### Substitution energy, distance to the site's neighbours and maximum gap near the Fermi level for a set of antimony-doped crystals that contain selenium

Listed here are the substitution energy, distance to the site's neighbours and maximum gap near the Fermi level of 7 antimony-doped crystals that contain selenium, as obtained from r2SCAN calculations run in the unnamed plane-wave code.

| crystal | crystal structure | defect | substitution energy (eV) | mean distance to neighbours (Å) | max. gap near the Fermi level (eV) |
|---|---|---|---|---|---|
| ScInSe2 | R3m | Sb-doped, cell of 52 atoms | 2.1 | 3.007 | 0.38 |
| WMoSe4 | – | Sb-doped, sheet, cell of 36 atoms | 2.2 | 2.765 | 1.44 |
| Rb5CuSe3 | P-62m | Sb-doped, cell of 27 atoms | 2.3 | 2.502 | 0.37 |
| Zn4CdTe4Se | Imm2 | Sb-doped, cell of 50 atoms | 2.8 | 2.978 | 0.84 |
| KNaSe | half-Heusler | Sb-doped, cell of 24 atoms | 3.2 | 3.319 | 1.42 |
| MgCd2Se3 | Cmc2_1 | Sb-doped, cell of 24 atoms | 4.2 | 2.891 | 0.39 |
| HfTiSe4 | – | Sb-doped, sheet, cell of 36 atoms | 4.3 | 2.727 | 0.40 |

No crystal in the table exceeds the substitution energy of Sb-doped HfTiSe4, which is 4.3 eV, and none falls below that of Sb-doped ScInSe2, which is 2.1 eV. In this table, the distance to the site's neighbours and the substitution energy show no clear relation. All defects considered here are neutral. Their energies refer to atoms exchanged with the pure elements.